This table contains calculated minimum direct gaps for 11 crystals of space group I-4 that contain oxygen. Method: HSE06@PBE. Program: GPAW 26.7.0. Lattice parameters and atomic positions come from an earlier relaxation with PBE. The mean atomic mass derives from the composition alone and was not part of the calculations.

```
crystal     minimum direct gap (eV)  mean atomic mass (u)
ZrHfGe2O8                     5.925                  45.2
LuTaSi2O8                     5.529                  45.0
LiZrHfBiO6                    3.496                  58.2
Zr2HfSiO8                     6.210                  43.1
LiSiBO4                       8.784                  15.7
ZrHfSi2O8                     6.609                  37.8
AlPO4                         7.462                  20.3
ZrHfSn2O8                     4.611                  52.9
SiO2                          7.436                  20.0
ZrGeSn2O8                     3.543                  44.1
SnSiO4                        5.171                  35.1
```

Crystals with a higher mean atomic mass tend to have a smaller minimum direct gap. The tendency does not hold in every case. Compare ZrHfGe2O8 and ZrGeSn2O8: the former has the higher mean atomic mass (45.2 u against 44.1 u), but its minimum direct gap is larger (5.925 eV against 3.543 eV). The series ZrHfSi2O8 6.609 eV, ZrHfGe2O8 5.925 eV, ZrHfSn2O8 4.611 eV shows the minimum direct gap falling at each step as the varied element moves down its group.